### Manganese-doped crystals: maximum atomic spin moment and substitution energy

The maximum atomic spin moment and substitution energy of 10 manganese-doped crystals are collected here. Each value is the result of a calculation with PBE in GPAW 26.7.0.

| crystal | crystal structure | defect | max. spin moment of an atom (μB) | substitution energy (eV) |
|---|---|---|---|---|
| Ga2NiS4 | – | Mn-doped, sheet, cell of 28 atoms | 4.03 | 0.49 |
| AlAgRhRu | F-43m | Mn-doped, cell of 32 atoms | 3.65 | −0.71 |
| Ti3SeS2 | P-6m2 | Mn-doped, cell of 24 atoms | 3.26 | 2.21 |
| Si | I4_1/amd | Mn-doped, cell of 32 atoms | 2.59 | 0.34 |
| NaCoO2 | P6_3/mmc | Mn-doped, cell of 32 atoms | 2.29 | −1.11 |
| Ti3NbSi8 | Cm | Mn-doped, cell of 24 atoms | 1.90 | 1.90 |
| FeS2 | Pa-3 | Mn-doped, cell of 24 atoms | 1.10 | 0.26 |
| Ru4Si3Ge | R3 | Mn-doped, cell of 32 atoms | 1.07 | 0.53 |
| WSi2 | I4/mmm | Mn-doped, cell of 27 atoms | 0.83 | 0.54 |
| WMoSi4 | P4/mmm | Mn-doped, cell of 24 atoms | 0.71 | 0.43 |

Among these crystals, Mn-doped Ga2NiS4 has the largest maximum atomic spin moment (4.03 μB) and Mn-doped WMoSi4 the smallest maximum atomic spin moment (0.71 μB). The substitution energy and the maximum atomic spin moment show no clear relation in this table. Crystals that contain silicon, 5 in all, average 1.42 μB in maximum atomic spin moment, against 2.87 μB for the rest.

All defects here are neutral, and their energies refer to exchange of atoms with the pure elements.